### Calculated minimum direct gaps for crystals that contain lithium

Values of minimum direct gaps were calculated for 11 crystals that contain lithium using PBE in Quantum ESPRESSO and are tabulated here. The calculations use geometries relaxed earlier with PBEsol. The mean atomic mass is not a calculated result but follows directly from the formula.

| crystal | structure | mean atomic mass (u) | minimum direct gap (eV) |
|---|---|---|---|
| LiLaTi2O6 | P4/mmm | 33.8 | 2.289 |
| LiTaO3 | Pnma | 47.2 | 2.695 |
| RbLiS2 | P3m1 | 39.1 | 1.454 |
| LiSbTe2 | R-3m | 96.0 | 0.770 |
| LiTaNbAgO6 | R3 | 48.5 | 2.141 |
| Li2TaNbO6 | R3 | 38.4 | 3.597 |
| NaLiS2 | P3m1 | 23.5 | 1.212 |
| Li8SiO6 | P6_3cm | 12.0 | 4.706 |
| LiAgCl2 | R-3m | 46.4 | 3.059 |
| Cs2LiYCl6 | Fm-3m | 57.4 | 4.944 |
| LiZr2BiS6 | Pmm2 | 59.1 | 1.494 |

The data give no clear connection between minimum direct gap and mean atomic mass.